Here we have calculated the density, minimum optical phonon frequency, maximum zone-centre phonon frequency without LO shift and band gap for 8 crystals that contain zinc, using LDA as the method and CP2K 2026.2 as the program, and collected the results in a table.

```
crystal           density (g/cm³)  min. optical phonon at Γ (cm⁻¹)  max. phonon at Γ, no LO shift (cm⁻¹)  band gap (eV)
Zn2HgBiP (P4mm)              8.20                             13.4                                 274.0           0.00
MgZn2S3 (P3m1)               3.50                             58.6                                 387.1           2.16
Ca3ZnO4 (Pm-3m)              4.20                           -171.2                                 433.9           1.15
Zn2HgSbP (P4mm)              7.23                             22.1                                 257.9           0.00
ZnCdTe2 (P3m1)               5.92                             33.8                                 182.0           0.77
ZnHg3S4 (Amm2)               7.14                             18.9                                 312.8           0.00
ZnAl2O4 (spinel)             4.73                            194.3                                 780.8           4.18
ZnHg3Se4 (Amm2)              7.71                             16.3                                 200.4           0.00
```

The band gap and the density generally move in opposite directions here: where the band gap is larger, the density is usually lower. Not every pair follows the trend, however. ZnAl2O4 has a larger band gap than MgZn2S3, with 4.18 eV compared with 2.16 eV, but its density of 4.73 g/cm³ is higher than the 3.50 g/cm³ of MgZn2S3. It can also help to split the table into groups. The 4 crystals that contain mercury have a mean band gap of 0.00 eV, while the rest have a mean of 2.06 eV. Before moving on, check the sign of every phonon frequency in the table. A negative entry is the usual way of writing an imaginary frequency, and such a frequency means the structure is not stable in this form.